**Films that contain nickel: calculated work function, density of states near the Fermi level and net spin moment per atom**

The table lists the work function, density of states near the Fermi level and net spin moment per atom of 10 films that contain nickel, as calculated with PBEsol in GPAW.

```
crystal	crystal structure	film	work function (eV)	DOS within 0.2 eV of the Fermi level (states/eV per atom)	net moment per atom (μB)
Ni3Pt(110)	P4/mmm	7.4 Å	5.243	1.744	0.583
NiPd(100)	C2/m	8.5 Å	5.218	1.607	0.553
Ni3Ru2(001)	–	9 Å, Ru at the surface	5.306	1.591	0.186
CoNi2O3(10-10)	P-3m1	5.0 Å	5.745	1.061	0.490
Co3Ni2(0001)	–	10 Å, Ni at the surface	5.123	1.190	1.258
NiAg(110)	CsCl type	4.2 Å	4.780	1.669	0.251
Co2NiCu2(001)	Immm	6.2 Å	4.376	1.485	0.886
MnFeNi2(110)	Pmmm	4.0 Å	4.737	0.978	1.937
FeCo2Ni3(100)	C2/m	6.0 Å	5.116	1.158	1.375
Fe3Ni(010)	Cmmm	5.8 Å	4.924	0.915	2.173
```

Crystals with a higher density of states near the Fermi level tend to have a smaller net spin moment per atom. An exception is found in Ni3Pt(110) and Ni3Ru2(001): although the density of states near the Fermi level of Ni3Pt(110) is higher (1.744 states/eV per atom against 1.591 states/eV per atom), its net spin moment per atom is larger than that of Ni3Ru2(001) (0.583 μB against 0.186 μB).